### Calculated density of states near the Fermi level, surface energy and work function of films with (001) faces that contain arsenic

GPAW 26.7.0 calculations at the r2SCAN level were carried out for 7 films with (001) faces that contain arsenic, and the resulting density of states near the Fermi level, surface energy and work function are tabulated below.

| crystal | crystal structure | film | DOS within 0.2 eV of the Fermi level (states/eV per atom) | surface energy (J/m²) | work function (eV) |
|---|---|---|---|---|---|
| LiCoAs(001) | P4/nmm | 12.1 Å | 0.714 | 0.43 | 2.885 |
| RuAs(001) | Pnma | 12.7 Å | 0.683 | 1.54 | 4.998 |
| NiAs2(001) | Pnnm | 7.1 Å | 0.535 | 1.18 | 5.007 |
| PdAs2(001) | Pa-3 | 9.0 Å | 0.472 | 0.88 | 5.089 |
| PdPtAs4(001) | P2_1/c | 9.0 Å | 0.435 | 1.05 | 5.133 |
| ScAs(001) | rock salt | 8.1 Å | 0.100 | 0.75 | 4.074 |
| YAs(001) | rock salt | 17.2 Å | 0.049 | 0.74 | 4.005 |

Crystals with a higher surface energy tend to have a larger work function as well. Against this trend, the work function of RuAs(001) (4.998 eV) is smaller than that of PdAs2(001) (5.089 eV), even though the surface energy of RuAs(001) (1.54 J/m²) is higher than that of PdAs2(001) (0.88 J/m²). The largest work function in the table is found for PdPtAs4(001) (5.133 eV), the smallest for LiCoAs(001) (2.885 eV).